Longitudinal speed of sound and density across crystals of three elements

For 6 crystals of three elements, the longitudinal speed of sound and density were calculated with r2SCAN+rVV10 using the unnamed code, and the results are collected below.

| crystal | longitudinal speed of sound (km/s) | density (g/cm³) |
|---|---|---|
| WPbO4 (I4_1/a) | 3.717 | 8.52 |
| NaAgSe (P4/nmm) | 3.577 | 5.47 |
| Ge2SeS (R-3m) | 5.156 | 5.17 |
| Ca2SnO4 (Pbam) | 6.940 | 4.84 |
| BaSr3Si8 (R32) | 5.558 | 3.66 |
| MgSiP2 (I-42d) | 7.516 | 2.29 |

As a rule, the density goes down as the longitudinal speed of sound goes up, though not in every case. WPbO4 does not fit this tendency. Its longitudinal speed of sound is higher than that of NaAgSe (3.717 km/s against 3.577 km/s), yet its density is higher (8.52 g/cm³ against 5.47 g/cm³). The longitudinal speed of sound ranges from 3.577 km/s for NaAgSe up to 7.516 km/s for MgSiP2.